### Crystals of space group R-3m that contain sulfur: density and mean nearest-neighbour distance

The table lists density and mean nearest-neighbour distance for 7 crystals of space group R-3m that contain sulfur, calculated with MACE-MPA-0 in MACE 0.3.16.

```json
[
  {"crystal": "Pb4Se3S", "density (g/cm³)": 7.7, "mean nearest-neighbour distance (Å)": 3.079},
  {"crystal": "SnPb4S5", "density (g/cm³)": 6.9, "mean nearest-neighbour distance (Å)": 2.982},
  {"crystal": "Sn5Se2S3", "density (g/cm³)": 5.4, "mean nearest-neighbour distance (Å)": 2.959},
  {"crystal": "NaInS2", "density (g/cm³)": 3.9, "mean nearest-neighbour distance (Å)": 2.729},
  {"crystal": "AlAgS2", "density (g/cm³)": 4.1, "mean nearest-neighbour distance (Å)": 2.395},
  {"crystal": "AlAuS2", "density (g/cm³)": 6.0, "mean nearest-neighbour distance (Å)": 2.363},
  {"crystal": "AlCuS2", "density (g/cm³)": 3.4, "mean nearest-neighbour distance (Å)": 2.207}
]
```

At 7.7 g/cm³, the density of Pb4Se3S is the highest density in the table. At 3.4 g/cm³, that of AlCuS2 is the lowest density. On the whole, the mean nearest-neighbour distance is larger where the density is higher.

Compared with NaInS2, AlAuS2 has the higher density (6.0 g/cm³ against 3.9 g/cm³), yet its mean nearest-neighbour distance of 2.363 Å is smaller than the 2.729 Å of NaInS2. For the 3 crystals that contain aluminium, the density averages 4.5 g/cm³. The remaining crystals average 6.0 g/cm³.